The table below lists the calculated elastic constant C13 and band gap of 10 crystals of two elements. All values were obtained with optB88-vdW in VASP 6.6.1.

```
crystal         C13 (GPa)  band gap (eV)
AlNi (R-3m)          89.2            0.0
NbMo2 (I4/mmm)      149.2            0.0
TiAl (P4/mmm)        84.5            0.0
Al3Co2 (P-3m1)       73.9            0.0
Ta3In (P4/mmm)      117.3            0.0
CdI2 (R-3m)           9.2            1.9
CdBr2 (R-3m)         11.5            2.5
CS2 (rutile)          5.9            2.7
BN (wurtzite)        58.2            5.4
CO2 (rutile)          9.7            6.4
```

As a rule, though not without exceptions, a higher elastic constant C13 goes along with a smaller band gap in this set. The trend does not hold for BN and CdI2. Although the elastic constant C13 of BN, 58.2 GPa, is higher than that of CdI2, 9.2 GPa, its band gap is larger, at 5.4 eV against 1.9 eV. The comparison of CO2 with CS2 departs from the tendency as well, since CO2 has the higher elastic constant C13, 9.7 GPa compared with 5.9 GPa, while its band gap is larger, at 6.4 eV against 2.7 eV. The elastic constant C13 ranges from 5.9 GPa for CS2 up to 149.2 GPa for NbMo2.